**Computed density of states near the Fermi level, net spin moment per atom and degree of spin polarisation near the Fermi level of crystals that contain iron**

We run VASP with AM05 on 9 crystals that contain iron and report their calculated density of states near the Fermi level, net spin moment per atom and degree of spin polarisation near the Fermi level in the table. A relaxation with PBE precedes these calculations and fixes the structures. Unlike the other columns, the mean atomic mass depends only on the formula.

```
crystal     structure  DOS within 0.2 eV of the Fermi level (states/eV per atom)  net moment per atom (μB)  degree of spin polarisation (%)  mean atomic mass (u)
Fe4C            P-43m                                                       1.01                      1.67                            62.64                  47.1
SrCaNbFeO6      F-43m                                                       0.25                      0.47                             7.71                  37.2
Fe5W3           Im-3m                                                       1.09                      1.10                            35.21                 103.8
Fe4N            P-43m                                                       1.30                      1.72                            42.77                  47.5
Fe4C            Pm-3m                                                       1.03                      1.61                            75.21                  47.1
FeCo        CsCl type                                                       0.72                      2.27                            55.64                  57.4
Fe2Co2NiPt     P4/mmm                                                       1.00                      1.70                            68.18                  80.6
MnFe2Co2Ni     P4/mmm                                                       0.95                      2.16                            57.93                  57.2
FePd             R-3m                                                       0.94                      1.58                            69.41                  81.1
```

FeCo shows the largest net spin moment per atom in the table (2.27 μB), while SrCaNbFeO6 shows the smallest (0.47 μB). The degree of spin polarisation near the Fermi level does not follow the net spin moment per atom in any clear way here. For the 3 crystals that contain cobalt, the mean net spin moment per atom is 2.04 μB, while the remaining crystals average 1.36 μB.